A table of 13 crystals of three elements is given below, with the Young's modulus, entropy at 298 K and density of each. These quantities were computed with PET-OMAD-S, and UPET was used for the calculations.

| crystal | structure | Young's modulus (GPa) | entropy at 298 K (J/(K·mol of atoms)) | density (g/cm³) |
|---|---|---|---|---|
| AlIn3Sb4 | P-4m2 | 55 | 41.5 | 5.4 |
| LiInSn | half-Heusler | 45 | 39.7 | 5.4 |
| LiTlGe | half-Heusler | 54 | 39.6 | 7.1 |
| InAlSb2 | P-4m2 | 62 | 38.7 | 5.0 |
| Al2InSb3 | Imm2 | 62 | 36.9 | 4.8 |
| NaAlGe | half-Heusler | 74 | 30.6 | 3.2 |
| GaCuS2 | I-42d | 90 | 30.0 | 4.5 |
| CaRh2P2 | I4/mmm | 193 | 27.2 | 6.7 |
| Ga4P3N | P-43m | 140 | 24.6 | 4.6 |
| CaTiO3 | R-3 | 162 | 18.0 | 3.8 |
| GeSnO4 | I4_1md | 241 | 16.8 | 6.5 |
| Si3SnC4 | P-43m | 347 | 11.5 | 4.5 |
| Mg3TiB8 | P6/mmm | 350 | 11.1 | 3.1 |

As a rule, crystals with a higher Young's modulus are seen to have a lower entropy at 298 K, although there are exceptions. The trend does not hold everywhere. Compared with LiInSn, AlIn3Sb4 has a higher Young's modulus (55 GPa against 45 GPa), but its entropy at 298 K is higher (41.5 J/(K·mol of atoms) against 39.7 J/(K·mol of atoms)). The lowest entropy at 298 K in this set, 11.1 J/(K·mol of atoms), belongs to Mg3TiB8, and the highest entropy at 298 K, 41.5 J/(K·mol of atoms), belongs to AlIn3Sb4.